**Calculated change in volume per atom and distance to the site's neighbours for point defects in crystals that contain iron**

Calculations with SevenNet-l3i5 in SevenNet gave the change in volume per atom and distance to the site's neighbours of 8 point defects in crystals that contain iron shown in the table.

```
crystal      crystal structure                                             defect  change in volume (%)  mean distance to neighbours (Å)
NbFeO4                    Cmmm                          N-doped, cell of 36 atoms                -0.234                            1.984
Fe3Ni2                  P4/mmm                                             25% Co                -0.084                            2.515
FeNi3                     Cmmm                                           8.33% Cu                 1.704                            2.524
Fe2B                    I4/mcm                          N-doped, cell of 24 atoms                -0.821                            2.154
MnFeNi2                   Pmmm                         Ti-doped, cell of 32 atoms                 1.244                            2.562
FeHSe2                    Pnnm  12.5% Mg, +0.8% biaxial strain in the (001) plane                 2.595                            2.620
MnFe2Ni7Pd2                 Pm                                           7.14% Al                 1.377                            2.600
Fe5Co2Ni3                 P2/m                                             20% Pt                 2.431                            2.570
```

The largest distance to the site's neighbours in the table is that of FeHSe2 with 12.5% Mg (2.620 Å), the smallest that of N-doped NbFeO4 (1.984 Å). A larger distance to the site's neighbours mostly goes with a larger change in volume per atom. N-doped Fe2B and N-doped NbFeO4 do not follow this tendency. The distance to the site's neighbours of N-doped Fe2B is larger (2.154 Å vs. 1.984 Å), yet its change in volume per atom is smaller than that of N-doped NbFeO4 (-0.821 % vs. -0.234 %). The 5 crystals that contain nickel have a mean distance to the site's neighbours of 2.554 Å. For the others, the mean is 2.253 Å. For Fe3Ni2 with 25% Co and FeNi3 with 8.33% Cu, distance to the site's neighbours is nearly the same, 2.515 Å and 2.524 Å. Change in volume per atom, at -0.084 % and 1.704 %, is clearly different.